Crystals that contain tellurium compared by minimum direct gap, volume per atom and density

These 14 crystals that contain tellurium are listed with their minimum direct gap, volume per atom and density, which we calculated with PBEsol+D3(BJ) in GPAW. The mean atomic mass is not a calculated result. It follows directly from the formula.

```
crystal      structure  minimum direct gap (eV)  mean atomic mass (u)  volume per atom (Å³)  density (g/cm³)
ZnCdHgTe3         P3m1                      0.2                 126.9                30.826             6.83
AlAuTe2          I-42d                      0.4                 119.8                28.515             6.98
Cd3Te2Se          P3m1                      0.3                 111.9                30.733             6.05
Zn2HgTe2Se       I-4m2                      0.3                 110.9                26.976             6.83
Cd2TeSe          P-4m2                      0.5                 107.8                29.844             6.00
Mg2Cd4Te5Se       Pmm2                      1.2                 101.3                31.459             5.35
MgCdTe2          P-4m2                      1.6                  98.0                32.338             5.03
Mg2HgTe2Se       I-4m2                      0.9                  97.2                29.977             5.39
Ga2Au2TeS3          C2                      0.9                  94.6                21.950             7.16
Zn3BeTe4          P3m1                      1.7                  89.4                25.399             5.85
BeCd3TeSe3        P3m1                      0.9                  88.8                25.646             5.75
CaTe         rock salt                      2.4                  83.8                29.743             4.68
Mg2TeSe          P-4m2                      2.0                  63.8                28.573             3.71
Al4TeSe2S         P3m1                      1.3                  53.2                23.993             3.68
```

On the whole, the crystals with a larger minimum direct gap are the ones with a lower mean atomic mass. Compare MgCdTe2 and BeCd3TeSe3. The minimum direct gap of MgCdTe2 is larger (1.6 eV against 0.9 eV), but its mean atomic mass is higher (98.0 u against 88.8 u).

One limit of these calculations is that they do not show whether the crystals can be made. Some of them are purely on paper.